# Electron–phonon coupling constant, basal-plane Drude plasma energy, basal-plane product of resistivity and mean free path and phonon-limited resistivity at 300 K calculated for crystals that contain silicon

The table summarizes the electron–phonon coupling constant, basal-plane Drude plasma energy, basal-plane product of resistivity and mean free path and phonon-limited resistivity at 300 K computed for 11 crystals that contain silicon, using the PBEsol method as implemented in the unnamed code.

```
crystal            electron–phonon coupling λ  basal-plane Drude plasma energy (eV)  basal-plane product of resistivity and mean free path (×10⁻¹⁶ Ω m²)  resistivity from phonons at 300 K (μΩ cm)
WMoSi2Ge2 (P4mm)                         0.10                                 2.314                                                                55.70                                      18.35
SrCdSi (P-6m2)                           0.45                                 3.384                                                                24.24                                      59.23
LaRu2Si2 (I4/mmm)                        0.25                                 3.429                                                                23.52                                      15.40
SrSi2Sn2 (P-3m1)                         0.35                                 4.676                                                                19.87                                      24.20
CaSi2Ge2 (P-3m1)                         0.36                                 5.029                                                                17.74                                      20.04
TaWSi4 (P4/mmm)                          0.18                                 4.453                                                                17.06                                      14.60
HfPdRuSi2 (I-4m2)                        0.44                                 4.217                                                                16.22                                      22.09
LaRhSi3 (I4mm)                           0.46                                 4.277                                                                15.98                                      28.30
Ni2Si (I4/mmm)                           0.19                                 5.668                                                                12.71                                       5.15
YNi2Si2 (I4/mmm)                         0.41                                 4.512                                                                11.31                                      16.64
HfNbSi (P3m1)                            0.47                                 4.811                                                                10.47                                      28.71
```

The upper end of the phonon-limited resistivity at 300 K range is occupied by SrCdSi (59.23 μΩ cm) and the lower end by Ni2Si (5.15 μΩ cm). A higher phonon-limited resistivity at 300 K is generally accompanied by a larger electron–phonon coupling constant, although the trend is not strict. One counterexample is found in WMoSi2Ge2, whose phonon-limited resistivity at 300 K is higher than that of LaRu2Si2 (18.35 μΩ cm against 15.40 μΩ cm) while its electron–phonon coupling constant is smaller (0.10 against 0.25).